Calculated longitudinal speed of sound, elastic constant C13 and Poisson's ratio of crystals that contain barium

For 17 crystals that contain barium, the longitudinal speed of sound, elastic constant C13 and Poisson's ratio were calculated with PBEsol, using VASP 6.6.1, and are collected in the table.

| crystal | structure | longitudinal speed of sound (km/s) | C13 (GPa) | Poisson's ratio |
|---|---|---|---|---|
| BaTi2SnO6 | P4/mmm | 7.184 | 117.2 | 0.28 |
| BaTaNO2 | P4mm | 5.687 | 94.6 | 0.23 |
| Ba2HfPbO6 | I4/m | 4.930 | 94.0 | 0.35 |
| BaHf2PbO6 | P4/mmm | 5.733 | 89.5 | 0.27 |
| Ba2HfTiO6 | P4mm | 6.301 | 87.1 | 0.24 |
| Ba2InSbO6 | P4/mmm | 5.871 | 71.9 | 0.25 |
| BaAgSF | P4/nmm | 4.049 | 47.8 | 0.30 |
| BaHfZn2 | P4/mmm | 3.447 | 47.7 | 0.28 |
| BaPd2Bi2 | P4/mmm | 3.083 | 43.3 | 0.32 |
| BaNaVF6 | P312 | 4.553 | 41.8 | 0.34 |
| BaClF | P4/nmm | 4.009 | 38.6 | 0.31 |
| BaAl4 | I4/mmm | 5.344 | 35.5 | 0.24 |
| Ba2AuClO2 | R-3m | 3.329 | 32.6 | 0.37 |
| BaGe2 | CdI2 type | 3.934 | 32.5 | 0.24 |
| BaCd2As2 | P-3m1 | 3.752 | 29.7 | 0.27 |
| BaHI | P4/nmm | 3.125 | 20.1 | 0.26 |
| BaNa4S2Cl2 | P4/mmm | 3.775 | 15.2 | 0.35 |

The longitudinal speed of sound is highest for BaTi2SnO6 and lowest for BaPd2Bi2, with values of 7.184 km/s and 3.083 km/s respectively. In general, the longitudinal speed of sound is higher where the elastic constant C13 is higher. One exception is given by BaPd2Bi2 and BaGe2, with values of elastic constant C13 of 43.3 GPa and 32.5 GPa and values of longitudinal speed of sound of 3.083 km/s and 3.934 km/s. Here the crystal with the higher elastic constant C13, BaPd2Bi2, has the lower longitudinal speed of sound. A mean longitudinal speed of sound of 5.576 km/s is found for the 7 crystals that contain oxygen. For the others, the mean is 3.907 km/s.